**A table of sheets that contain bismuth with their ionisation energy, electron affinity and band gap**

The table below lists the ionisation energy, electron affinity and band gap of 6 sheets that contain bismuth, as calculated with PBE+D3(BJ) in GPAW. The geometries were not optimized anew: they had been relaxed beforehand with PBEsol.

```
crystal	ionisation energy (eV)	electron affinity (eV)	band gap (eV)
Bi2Sb4Se9	5.46	4.86	0.60
BiSbSe3	5.57	4.93	0.64
BiPS3	5.57	4.83	0.74
BiAsS3	5.81	4.45	1.36
Bi2Se3	5.91	5.01	0.90
GaBiS3	6.01	4.24	1.78
```

A general tendency may be observed here: the larger the band gap, the higher, as a rule, the ionisation energy. One exception is BiAsS3. Its band gap of 1.36 eV exceeds the 0.90 eV of Bi2Se3, while its ionisation energy, at 5.81 eV, is lower than that of Bi2Se3, at 5.91 eV. The mean band gap is 1.29 eV among the 3 crystals that contain sulfur and 0.71 eV among the rest.